The values of maximum gap near the Fermi level and maximum shift of a host atom below were calculated, not measured. They cover 13 point defects in crystals that contain aluminium and were obtained with PBEsol in the unnamed plane-wave code.

| crystal | crystal structure | defect | max. gap near the Fermi level (eV) | max. shift of a host atom (Å) |
|---|---|---|---|---|
| AlGa2N3 | P6_3mc | H interstitial, cell of 49 atoms | 2.27 | 0.483 |
| Al3Ga4As7 | R3m | Ga vacancy (site 3 of 4), cell of 55 atoms | 0.46 | 0.373 |
| Al6GaP7 | Cm | P vacancy (site 6 of 7), cell of 41 atoms | 1.18 | 0.348 |
| ScAl2GaN4 | Pm | H interstitial, +3% biaxial strain in the (010) plane, cell of 33 atoms | 2.29 | 0.327 |
| AlGa2In3P6 | P31m | In interstitial, cell of 37 atoms | 0.42 | 0.234 |
| Al2GaIn3N6 | Cm | Al-on-In antisite (site 1 of 2), cell of 36 atoms | 0.81 | 0.229 |
| AlIn3N4 | P3m1 | N vacancy (site 1 of 4), cell of 31 atoms | 0.81 | 0.172 |
| Sc2AlIn2N5 | R3m | In vacancy (site 2 of 2), cell of 39 atoms | 1.86 | 0.141 |
| AlP | wurtzite | Al interstitial, cell of 37 atoms | 0.60 | 0.102 |
| YAlIn2O6 | R3 | In-on-Y antisite, cell of 40 atoms | 2.30 | 0.096 |
| Sc7AlN8 | C2/m | N vacancy (site 3 of 4), cell of 31 atoms | 0.50 | 0.083 |
| AlGaO3 | R-3 | Al-on-Ga antisite, cell of 40 atoms | 4.14 | 0.063 |
| Al2Ga4As3P3 | P1 | Ga-on-Al antisite (next to 1 As and 3 P), cell of 36 atoms | 1.22 | 0.006 |

The largest maximum shift of a host atom belongs to the H interstitial in AlGa2N3. The smallest belongs to the Ga-on-Al antisite in Al2Ga4As3P3. Between the maximum gap near the Fermi level and the maximum shift of a host atom, this table shows no clear connection.